Calculations with HSE06 in VASP 6.6.1 provided the maximum atomic spin moment and band gap of 7 crystals that contain iron, which are summarized in the table below. These calculations start from structures that had previously been relaxed with PBEsol. The mean atomic mass listed in the table is not a calculated result. It follows directly from the chemical formula.

```
crystal      structure  max. spin moment of an atom (μB)  band gap (eV)  mean atomic mass (u)
FeCo3       Cu3Au type                              3.08           0.00                 58.16
FeTe       zinc blende                              3.25           0.00                 91.72
FeAg2SnS4         Fmm2                              3.43           1.45                 64.82
FeRuBi2O6         C2/m                              4.11           0.00                 67.09
FeRuBi2O6       P4/mmm                              4.15           0.00                 67.09
NaFeO2        P4_12_12                              4.17           3.04                 27.71
LaFeBi2O6           R3                              4.19           3.08                 70.87
```

When the crystals are compared pairwise, the one with the larger maximum atomic spin moment mostly has the larger band gap too. An exception is found in FeRuBi2O6 (P4/mmm) and FeAg2SnS4. The maximum atomic spin moment is 4.15 μB for FeRuBi2O6 (P4/mmm) and 3.43 μB for FeAg2SnS4, so FeRuBi2O6 (P4/mmm) has the larger maximum atomic spin moment, while its band gap, 0.00 eV, is smaller than that of FeAg2SnS4, 1.45 eV.